In this section we turn to 9 nitrogen-doped crystals, whose density of states near the Fermi level and substitution energy were calculated with PBEsol using the unnamed plane-wave code and are set out in the table below.

<table>
<tr><th>crystal</th><th>crystal structure</th><th>defect</th><th>DOS within 0.4 eV of the Fermi level (states/eV per atom)</th><th>substitution energy (eV)</th></tr>
<tr><td>Hf2TiC3</td><td>I4/mmm</td><td>N-doped, cell of 30 atoms</td><td>0.166</td><td>-2.3</td></tr>
<tr><td>TiTaC2</td><td>R-3m</td><td>N-doped, cell of 28 atoms</td><td>0.299</td><td>-1.5</td></tr>
<tr><td>Zr5Sn2C3</td><td>R-3m</td><td>N-doped, cell of 30 atoms</td><td>0.334</td><td>-1.8</td></tr>
<tr><td>HfNbAlC</td><td>P-3m1</td><td>N-doped, cell of 32 atoms</td><td>0.336</td><td>-2.1</td></tr>
<tr><td>TaNb2SiC4</td><td>P3m1</td><td>N-doped, cell of 32 atoms</td><td>0.428</td><td>-2.0</td></tr>
<tr><td>In2Ni3Se2</td><td>R-3m</td><td>N-doped, cell of 28 atoms</td><td>0.485</td><td>1.5</td></tr>
<tr><td>VB2</td><td>P6/mmm</td><td>N-doped, cell of 24 atoms</td><td>0.504</td><td>3.3</td></tr>
<tr><td>Ni2B</td><td>I4/mcm</td><td>N-doped, cell of 24 atoms</td><td>0.667</td><td>2.9</td></tr>
<tr><td>PaSO</td><td>half-Heusler</td><td>N-doped, cell of 24 atoms</td><td>1.450</td><td>-3.3</td></tr>
</table>

No clear connection between the substitution energy and the density of states near the Fermi level can be made out in this table. The densities of states near the Fermi level range from 0.166 states/eV per atom for N-doped Hf2TiC3 up to 1.450 states/eV per atom for N-doped PaSO. The 5 crystals that contain carbon have a mean density of states near the Fermi level of 0.313 states/eV per atom, whereas the others average 0.776 states/eV per atom.

Throughout, the defects carry no charge, and their energies are referred to the pure elements as the source and sink of atoms.